The surface energy, work function and mean nearest-neighbour distance of films that contain silicon from calculation

For 12 films that contain silicon, the surface energy, work function and mean nearest-neighbour distance given below were calculated with PBE in GPAW.

```
crystal          crystal structure    film  surface energy (J/m²)  work function (eV)  mean nearest-neighbour distance (Å)
CoNi2Si6(11-20)              P-3m1   5.7 Å                   1.47               4.953                                 2.32
Ni2SiGe(010)                Pmn2_1  10.8 Å                   1.63               4.656                                 2.33
CoIrSiGe(100)                 P2_1  13.9 Å                   1.54               4.541                                 2.34
TiVSi4(010)                 P2_1/m   3.6 Å                   1.58               4.417                                 2.44
W2Si3Ge(110)                  P4mm   6.9 Å                   2.05               4.335                                 2.53
TiSi2(001)                    Cmcm   3.6 Å                   1.68               4.321                                 2.46
TiTaSi2Ge2(100)                 C2   8.6 Å                   1.60               4.319                                 2.61
TaWSi4(100)                   C2/m  16.0 Å                   2.16               4.307                                 2.61
TaSi2(0001)                 P6_222   8.8 Å                   2.33               4.196                                 2.60
LaAu2Si2(100)               I4/mmm   6.6 Å                   1.08               4.152                                 2.64
TiSi(001)                     Pnma  12.5 Å                   2.42               4.064                                 2.47
SrZnPdSi2(100)               I-4m2   8.5 Å                   0.98               3.787                                 2.60
```

Ordered by mean nearest-neighbour distance, the crystals fall roughly into the reverse order of work function. One departure from this trend concerns TiTaSi2Ge2(100) and TiSi(001). Although the mean nearest-neighbour distance of TiTaSi2Ge2(100) is larger (2.61 Å versus 2.47 Å), its work function is larger (4.319 eV versus 4.064 eV). No crystal in the table exceeds LaAu2Si2(100) in mean nearest-neighbour distance, at 2.64 Å, and none falls below CoNi2Si6(11-20), at 2.32 Å.